## The band gaps of crystals of space group Pc

Calculations with PBE in SIESTA 5.4.2 gave the band gaps of 11 crystals of space group Pc. The table below shows the results. The calculations used structures relaxed beforehand with PBEsol. The mean atomic mass is not a calculated result. It follows from the chemical formula.

| crystal | mean atomic mass (u) | band gap (eV) |
|---|---|---|
| HfVO4 | 48.9 | 0.0 |
| CoNi2PdPt | 95.6 | 0.0 |
| TiVO4 | 27.1 | 0.0 |
| HfTiO4 | 48.4 | 2.9 |
| ZrHfS4 | 66.3 | 0.9 |
| Mg2GeSnN4 | 37.0 | 1.9 |
| AlGa2BAs2N2 | 44.4 | 0.0 |
| ZrHfO4 | 55.6 | 3.8 |
| Mg2SiSnN4 | 31.4 | 2.4 |
| Li2AlGaO4 | 21.8 | 4.2 |
| ZnPdP4 | 49.3 | 0.5 |

The mean atomic mass does not follow the band gap in any clear way here.